Each of the 12 films that contain titanium in the table was calculated with r2SCAN in the unnamed plane-wave code, and the table gives the resulting work function and density of states near the Fermi level. The geometries of the crystals come from an earlier relaxation with PBEsol.

```json
[
  {"crystal": "TiTa2NbO8(010)", "crystal structure": "Imm2", "film": "3.4 Å", "work function (eV)": 4.8, "DOS within 0.2 eV of the Fermi level (states/eV per atom)": 0.364},
  {"crystal": "TiTaAl2Ru4(11-20)", "crystal structure": "R-3m", "film": "8.6 Å", "work function (eV)": 4.6, "DOS within 0.2 eV of the Fermi level (states/eV per atom)": 0.451},
  {"crystal": "TiSb2(101)", "crystal structure": "I4/mcm", "film": "4.3 Å", "work function (eV)": 4.5, "DOS within 0.2 eV of the Fermi level (states/eV per atom)": 0.859},
  {"crystal": "TiNbGe4(110)", "crystal structure": "F222", "film": "6.5 Å", "work function (eV)": 4.5, "DOS within 0.2 eV of the Fermi level (states/eV per atom)": 0.482},
  {"crystal": "TiVGe4(110)", "crystal structure": "F222", "film": "6.4 Å", "work function (eV)": 4.5, "DOS within 0.2 eV of the Fermi level (states/eV per atom)": 0.538},
  {"crystal": "TiNbAl2Ru4(10-10)", "crystal structure": "R-3m", "film": "3.7 Å", "work function (eV)": 4.2, "DOS within 0.2 eV of the Fermi level (states/eV per atom)": 0.809},
  {"crystal": "TiTaC(110)", "crystal structure": "Imma", "film": "4.3 Å", "work function (eV)": 4.2, "DOS within 0.2 eV of the Fermi level (states/eV per atom)": 0.525},
  {"crystal": "Ti2CN(001)", "crystal structure": "Pmmn", "film": "18.1 Å", "work function (eV)": 3.8, "DOS within 0.2 eV of the Fermi level (states/eV per atom)": 0.309},
  {"crystal": "Ti3SeS2(010)", "crystal structure": "Cm", "film": "8.2 Å", "work function (eV)": 3.7, "DOS within 0.2 eV of the Fermi level (states/eV per atom)": 0.633},
  {"crystal": "ZrTiSi4(110)", "crystal structure": "F222", "film": "4.3 Å", "work function (eV)": 3.5, "DOS within 0.2 eV of the Fermi level (states/eV per atom)": 0.333},
  {"crystal": "Ti2InC(11-20)", "crystal structure": "P6_3/mmc", "film": "6.2 Å", "work function (eV)": 3.5, "DOS within 0.2 eV of the Fermi level (states/eV per atom)": 0.763},
  {"crystal": "ZrTiNbN3(11-20)", "crystal structure": "P3m1", "film": "9.3 Å", "work function (eV)": 2.9, "DOS within 0.2 eV of the Fermi level (states/eV per atom)": 0.422}
]
```

Within this set, there is no evident tendency linking work function with density of states near the Fermi level. The work function ranges from 2.9 eV for ZrTiNbN3(11-20) to 4.8 eV for TiTa2NbO8(010). Separating the table into crystals that contain tantalum and those that do not gives mean work functions of 4.5 eV for the 3 in the first group and 3.9 eV for the rest.